### Band gap and ionisation energy for a set of films with (100) faces

The following values of band gap and ionisation energy were calculated for 11 films with (100) faces with r2SCAN+D4, using VASP. The geometries used here had been relaxed with PBEsol.

```
crystal	crystal structure	film	band gap (eV)	ionisation energy (eV)
Ga3As2N(100)	Imm2	3.7 Å	2.267	5.717
GaIn2Sb3(100)	I-4m2	9.0 Å	0.731	4.715
Mg3H2Cl4(100)	I4/mmm	14.6 Å	4.519	7.758
SiO2(100)	P4_12_12	10.1 Å	2.839	7.323
In2PN(100)	–	8 Å, P at the surface	1.122	5.466
KCdSb(100)	P4/nmm	11.9 Å	0.476	3.433
In4SbPN2(100)	–	8 Å, Sb at the surface	1.269	5.261
In4AsPN2(100)	–	8 Å, As at the surface	1.171	5.409
GaInSb2(100)	Pmn2_1	8.9 Å	1.200	4.976
Al2O3(100)	C2/m	11.5 Å	5.213	7.271
MgZn2S3(100)	I-4m2	5.8 Å	2.951	6.206
```

The largest band gap in the table belongs to Al2O3(100), at 5.213 eV. The smallest band gap belongs to KCdSb(100), at 0.476 eV. Crystals with a higher ionisation energy tend to have a larger band gap. In2PN(100) and In4SbPN2(100) run against this tendency: In2PN(100) has the higher ionisation energy (5.466 eV against 5.261 eV), yet its band gap is smaller (1.122 eV against 1.269 eV). SiO2(100) and Al2O3(100) match closely in ionisation energy (7.323 eV, 7.271 eV) but not in band gap (2.839 eV, 5.213 eV).